### Calculated band gaps of crystals of 5 elements

Calculations with mBJ in VASP gave the band gaps of 13 crystals of 5 elements, which are listed in the table. The calculations used structures relaxed beforehand with PBE+D3(BJ). Unlike the other columns, the mean atomic mass came from the formula rather than from the calculations.

```
crystal        structure  mean atomic mass (u)  band gap (eV)
Bi2SbAsTe5Se          Pm                   133          0.333
InBi2SbTe4Se2         Cm                   132          0.234
InBi2SbTe3Se3         Cm                   127          0.442
InBi2SbTeSe5          Cm                   118          0.722
SbAsSeSI2           P2_1                    94          1.712
SbAsSeSI2             Pm                    94          1.627
AlGa3B4As4N4       P-6m2                    40          0.346
AlGaB2As2N2         Pmm2                    37          0.296
Al3GaB4As4N4       P-6m2                    34          0.245
Al4B4As3PN4        P-6m2                    29          0.283
AlGa3B4P4N4        P-6m2                    29          0.704
Al2B2AsPN2          Pmm2                    26          0.366
Al4B4AsP3N4        P-6m2                    23          0.454
```

SbAsSeSI2 (P2_1) had the largest band gap, at 1.712 eV, and InBi2SbTe4Se2 the smallest, at 0.234 eV. Sorting by the band gap did not bring the mean atomic mass into any clear order here. The 6 crystals that contain selenium had a mean band gap of 0.845 eV. The others had a mean of 0.385 eV.

Some of the crystals here exist only on paper, and the calculations did not indicate which of them can be made.